This table covers 11 crystals that contain silicon. For each crystal it gives electronic permittivity and longitudinal speed of sound, as calculated with PBEsol in VASP 6.6.1.

| crystal | electronic relative permittivity | longitudinal speed of sound (km/s) |
|---|---|---|
| TiSi3O8 (Cmmm) | 4.58 | 10.89 |
| NaLiSi4N6 (Cm) | 4.27 | 10.39 |
| Si3SnO8 (Cmmm) | 3.75 | 9.61 |
| ZrSiO4 (I4_1/a) | 4.59 | 8.68 |
| CaSiN2 (I-42d) | 5.07 | 8.59 |
| Si2GeSnO8 (Imm2) | 3.96 | 8.57 |
| SnSiO4 (Pmmm) | 4.08 | 8.12 |
| ZrSiGeSnO8 (Pm) | 4.53 | 8.03 |
| HfSi2GeO8 (C222) | 3.78 | 7.27 |
| SiO2 (P1) | 2.05 | 6.37 |
| SiGeS4 (I-4) | 5.86 | 4.06 |

The electronic permittivity is highest for SiGeS4 (5.86). It is lowest for SiO2 (2.05). In this table the longitudinal speed of sound and the electronic permittivity show no clear relation. The mean electronic permittivity is 3.92 for crystals that contain oxygen. There are 8 of them. The remaining crystals average 5.07.